Point defects in crystals that contain caesium: calculated outward shift of the neighbours, defect formation energy and maximum shift of a host atom

We calculated the outward shift of the neighbours, defect formation energy and maximum shift of a host atom of 7 point defects in crystals that contain caesium with PBE in CP2K. The results are collected in the table below.

```json
[
  {"crystal": "Cs2CdHgF6", "crystal structure": "Fm-3m", "defect": "Cs vacancy, cell of 29 atoms", "mean outward shift of neighbours (Å)": 0.08, "defect formation energy (eV)": 5.639, "max. shift of a host atom (Å)": 0.13},
  {"crystal": "Cs2InAgBr6", "crystal structure": "Fm-3m", "defect": "Cs vacancy, cell of 29 atoms", "mean outward shift of neighbours (Å)": 0.09, "defect formation energy (eV)": 4.819, "max. shift of a host atom (Å)": 0.15},
  {"crystal": "CsK3Cl4", "crystal structure": "Pm-3m", "defect": "Cl vacancy (next to 6 K), cell of 31 atoms", "mean outward shift of neighbours (Å)": 0.09, "defect formation energy (eV)": 4.523, "max. shift of a host atom (Å)": 0.09},
  {"crystal": "CsScBr2Cl", "crystal structure": "Cmmm", "defect": "Cs vacancy, +2.25% biaxial strain in the (110) plane, cell of 29 atoms", "mean outward shift of neighbours (Å)": 0.01, "defect formation energy (eV)": 1.111, "max. shift of a host atom (Å)": 0.09},
  {"crystal": "Cs2KScCl6", "crystal structure": "Fm-3m", "defect": "K-on-Cs antisite, cell of 30 atoms", "mean outward shift of neighbours (Å)": -0.03, "defect formation energy (eV)": 0.480, "max. shift of a host atom (Å)": 0.04},
  {"crystal": "CsRbTeSe4", "crystal structure": "Cm", "defect": "Te-on-Se antisite (site 1 of 2), cell of 28 atoms", "mean outward shift of neighbours (Å)": 0.04, "defect formation energy (eV)": 0.222, "max. shift of a host atom (Å)": 0.14},
  {"crystal": "Cs2HgPdI6", "crystal structure": "I4/mmm", "defect": "Hg-on-Pd antisite, cell of 40 atoms", "mean outward shift of neighbours (Å)": 0.23, "defect formation energy (eV)": 0.107, "max. shift of a host atom (Å)": 0.23}
]
```

The outward shift of the neighbours is largest for the Hg-on-Pd antisite in Cs2HgPdI6, at 0.23 Å, and smallest for the K-on-Cs antisite in Cs2KScCl6, at -0.03 Å. The maximum shift of a host atom and the outward shift of the neighbours tend to rise together: a larger maximum shift of a host atom usually goes with a larger outward shift of the neighbours.

The tendency does not hold for the Te-on-Se antisite in CsRbTeSe4 and the Cl vacancy in CsK3Cl4. For the Te-on-Se antisite in CsRbTeSe4, the maximum shift of a host atom is 0.14 Å and the outward shift of the neighbours is 0.04 Å. For the Cl vacancy in CsK3Cl4, they are 0.09 Å and 0.09 Å. So the Te-on-Se antisite in CsRbTeSe4 has the larger maximum shift of a host atom but the smaller outward shift of the neighbours. The 3 crystals that contain chlorine have a mean outward shift of the neighbours of 0.02 Å. The mean for the other crystals is 0.11 Å. All defects here carry no charge. Their energies refer to atoms exchanged with the pure elements.